**Maximum shift of a host atom, gap between filled and empty levels, outward shift of the neighbours and defect formation energy of point defects in crystals that contain indium**

All entries are calculated values: the maximum shift of a host atom, gap between filled and empty levels, outward shift of the neighbours and defect formation energy of 9 point defects in crystals that contain indium, computed with PBE+D3(BJ) using VASP 6.6.1.

| crystal | crystal structure | defect | max. shift of a host atom (Å) | gap between filled and empty levels (eV) | mean outward shift of neighbours (Å) | defect formation energy (eV) |
|---|---|---|---|---|---|---|
| In4Se3S | P3m1 | S-on-Se antisite (site 3 of 3), cell of 32 atoms | 0.0 | 0.45 | -0.033 | -0.2 |
| In2TeSe | R3m | Se-on-Te antisite, cell of 28 atoms | 0.1 | 0.09 | -0.067 | -0.5 |
| InSb3S6 | R3m | S vacancy (site 2 of 6), cell of 29 atoms | 0.2 | 0.04 | -0.180 | 1.6 |
| GaInSeS | P-3m1 | In-on-Ga antisite, cell of 32 atoms | 0.2 | 0.67 | 0.137 | 0.1 |
| Ga3InTe2Se2 | P3m1 | In-on-Te antisite (next to 3 Ga), cell of 32 atoms | 0.2 | 0.00 | -0.196 | 1.8 |
| GaInTeSe | P-6m2 | Ga-on-In antisite, cell of 32 atoms | 0.2 | 0.00 | -0.133 | -0.2 |
| GaIn3TeSe3 | P3m1 | Se vacancy (site 1 of 3), cell of 31 atoms | 0.3 | 0.27 | -0.271 | 2.4 |
| GaInSe2 | P6_3mc | Se vacancy (next to 3 In), cell of 31 atoms | 0.3 | 0.46 | -0.269 | 2.0 |
| InSb3Se6 | R3m | Se vacancy (site 6 of 6), cell of 29 atoms | 0.4 | 0.34 | -0.084 | 1.8 |

- Among these crystals, the In-on-Ga antisite in GaInSeS has the largest outward shift of the neighbours (0.137 Å) and the Se vacancy in GaIn3TeSe3 the smallest outward shift of the neighbours (-0.271 Å).
- A higher defect formation energy is, for most entries, accompanied by a smaller outward shift of the neighbours.
- The trend does not hold for the In-on-Ga antisite in GaInSeS and the Se-on-Te antisite in In2TeSe. Although the defect formation energy of the In-on-Ga antisite in GaInSeS, 0.1 eV, is higher than that of the Se-on-Te antisite in In2TeSe, -0.5 eV, the outward shift of the neighbours of the In-on-Ga antisite in GaInSeS (0.137 Å) is larger than that of the Se-on-Te antisite in In2TeSe (-0.067 Å).
- Among the entries, 3 crystals contain sulfur. Their mean outward shift of the neighbours is -0.025 Å, against -0.170 Å for the rest of the table.

Only neutral defects are treated, and their energies assume that atoms are exchanged with the pure elements.